**Crystals of space group P3m1 that contain oxygen: effective hole mass and band gap**

Set: 13 crystals of space group P3m1 that contain oxygen. Quantities: effective hole mass and band gap. Source: PBEsol calculations in GPAW. The mean atomic mass was not computed in these runs. It is set by the composition.

```
crystal      hole mass (mₑ)  mean atomic mass (u)  band gap (eV)
ZrHfSnPb3O9            0.92                    77            2.9
ScBiO3                 0.42                    60            1.3
La2LuY3O9              6.45                    58            4.0
Hf2TiSnO8              1.56                    54            3.8
SiSn3O8                2.98                    43            1.9
MgZn4CdO6              0.56                    41            0.3
Mg2Zn3CdO6             0.69                    38            0.4
CaZn3O4                1.18                    38            1.0
MgZn4O5                0.66                    37            0.9
HfSi2GeO8              1.73                    36            4.1
Si2GeSnO8              2.39                    31            3.1
Si3SnO8                2.15                    28            3.3
Mg3ZnO4                1.01                    25            2.1
```

In most cases, where the band gap is larger, the effective hole mass is larger. The trend fails for Hf2TiSnO8 against SiSn3O8. Band gap: 3.8 eV and 1.9 eV. Effective hole mass: 1.56 mₑ and 2.98 mₑ. The effective hole mass of Hf2TiSnO8 is smaller despite the larger band gap. Of all entries, HfSi2GeO8 shows the largest band gap, 4.1 eV. At the other end is MgZn4CdO6, with 0.3 eV.